# Films that contain lithium and their mean nearest-neighbour distance and surface energy

Below you'll find mean nearest-neighbour distance and surface energy for 13 films that contain lithium. These are calculated values. I used SevenNet with SevenNet-0.

| crystal | crystal structure | film | mean nearest-neighbour distance (Å) | surface energy (J/m²) |
|---|---|---|---|---|
| Li2GaAu(110) | F-43m | 4.4 Å | 2.61 | 0.540 |
| LiAg(110) | CsCl type | 6.7 Å | 2.70 | 0.537 |
| Li5Al4(10-10) | P-3m1 | 15.4 Å | 2.71 | 0.773 |
| LiCuS(11-20) | P6_3/mmc | 5.8 Å | 2.28 | 0.430 |
| LiYGa4(11-20) | P-6m2 | 8.7 Å | 2.70 | 0.774 |
| LiFeP(100) | P4/nmm | 5.5 Å | 2.31 | 1.243 |
| Li2AlGaO4(010) | C2/m | 7.1 Å | 1.92 | 1.599 |
| LiAlS2(11-20) | R3m | 9.4 Å | 2.24 | 0.333 |
| Li2Te(311) | antifluorite | 11.8 Å | 2.67 | 0.530 |
| LiAlF4(110) | P-43m | 11.7 Å | 1.73 | 0.257 |
| Li2TaNbO6(11-20) | R-3 | 10.4 Å | 1.92 | 0.814 |
| LiCl(110) | rock salt | 7.2 Å | 2.39 | 0.292 |
| LiHg3(0001) | P6_3/mmc | 9.6 Å | 3.07 | 0.159 |

There is no clear trend between surface energy and mean nearest-neighbour distance in these crystals. LiAlF4(110) has the smallest mean nearest-neighbour distance here, 1.73 Å. At the other end is LiHg3(0001), with 3.07 Å.